# Computed effective electron mass, effective hole mass, formation energy and minimum direct gap across crystals of space group P-3m1

This page gives calculated effective electron mass, effective hole mass, formation energy and minimum direct gap for 9 crystals of space group P-3m1. The calculations were done in CP2K 2026.2 at the PBE+D3(BJ) level.

| crystal | electron mass (mₑ) | hole mass (mₑ) | formation energy (eV/atom) | minimum direct gap (eV) |
|---|---|---|---|---|
| CaMg2Bi2 | 0.04 | 0.102 | -0.5603 | 0.6 |
| Ga2TeSe | 0.09 | 0.166 | -0.4216 | 0.5 |
| Ca2Sb2Te5 | 0.14 | 0.191 | -0.7827 | 0.4 |
| BaAg2S2 | 0.15 | 0.336 | -0.9531 | 0.8 |
| RbAgI2 | 0.24 | 0.838 | -1.0563 | 2.2 |
| BaNa2S2 | 0.28 | 0.895 | -1.6150 | 2.9 |
| RbAgBr2 | 0.29 | 1.151 | -1.1681 | 2.2 |
| Sn5Se2S8 | 0.45 | 0.569 | -0.4528 | 1.2 |
| Ca6SeSO4 | 0.46 | 0.576 | -2.6416 | 1.9 |

Of all crystals in the table, Ga2TeSe has the highest formation energy (-0.4216 eV/atom) and Ca6SeSO4 the lowest formation energy (-2.6416 eV/atom). On the whole, the effective hole mass and the formation energy move in opposite directions: a larger effective hole mass tends to come with a lower formation energy. RbAgBr2 and Ca6SeSO4 go the other way. Although the effective hole mass of RbAgBr2 (1.151 mₑ) is larger than that of Ca6SeSO4 (0.576 mₑ), the formation energy of RbAgBr2 (-1.1681 eV/atom) is higher than that of Ca6SeSO4 (-2.6416 eV/atom). Sn5Se2S8 and Ca2Sb2Te5 also go against the trend: the effective hole mass of Sn5Se2S8 is larger (0.569 mₑ against 0.191 mₑ), yet its formation energy is higher (-0.4528 eV/atom against -0.7827 eV/atom). The 4 crystals that contain sulfur have a mean formation energy of -1.4156 eV/atom, the others one of -0.7978 eV/atom. The effective hole mass hardly differs between Sn5Se2S8 (0.569 mₑ) and Ca6SeSO4 (0.576 mₑ). The formation energy does, though: -0.4528 eV/atom for Sn5Se2S8, -2.6416 eV/atom for Ca6SeSO4.